Minimum direct gap and formation energy for crystals of space group Pmmm, as calculated

For 13 crystals of space group Pmmm, the table gives the minimum direct gap and formation energy. These are calculated values, obtained with r2SCAN in GPAW.

| crystal | minimum direct gap (eV) | formation energy (eV/atom) |
|---|---|---|
| HfTiO4 | 2.3 | -3.474 |
| Rb3NaH4 | 2.8 | -0.216 |
| Pb4TeSeS2 | 0.4 | -0.585 |
| ZrTi3O8 | 2.2 | -3.355 |
| W3MoO12 | 0.7 | -2.194 |
| Y3ScAl2N6 | 0.9 | -1.466 |
| YSc5N6 | 0.4 | -2.119 |
| Pb4SeS3 | 0.6 | -0.677 |
| HfTi3O8 | 2.2 | -3.373 |
| HfSn3O8 | 2.4 | -2.351 |
| Cs3NaH4 | 2.0 | -0.188 |
| K3NaH4 | 3.5 | -0.263 |
| Zr2HfSiO8 | 2.2 | -3.303 |

In this table, the minimum direct gap and the formation energy show no clear relation to each other.